Calculations with PBE in GPAW 26.7.0 give the Debye temperature, mean nearest-neighbour distance and bulk modulus of the 8 crystals that contain strontium shown in the table.

| crystal | structure | elastic Debye temperature (K) | mean nearest-neighbour distance (Å) | bulk modulus (GPa) |
|---|---|---|---|---|
| SrTiO3 | cubic perovskite | 669.5 | 2.13 | 170.8 |
| BaSrHfTiO6 | F-43m | 533.0 | 2.18 | 163.5 |
| SrZrO3 | cubic perovskite | 567.2 | 2.25 | 153.7 |
| BaSrZr2O6 | P4/mmm | 540.7 | 2.26 | 151.7 |
| SrTiO3 | R3m | 486.0 | 2.06 | 129.8 |
| Ba2SrAl3Ge3H3 | R3 | 344.0 | 2.16 | 46.9 |
| Sr4As2O | I4/mmm | 293.9 | 2.76 | 46.6 |
| Sr2AsH | P4/mmm | 278.9 | 2.73 | 36.0 |

In general, the higher the bulk modulus, the higher the Debye temperature, although the trend is not strict. Compare BaSrHfTiO6 and SrZrO3: the bulk modulus is 163.5 GPa for BaSrHfTiO6 and 153.7 GPa for SrZrO3, so BaSrHfTiO6 has the higher bulk modulus. Its Debye temperature, however, is lower: 533.0 K against 567.2 K. At one end of the Debye temperature range stands SrTiO3 (cubic perovskite) with 669.5 K. At the other end stands Sr2AsH with 278.9 K.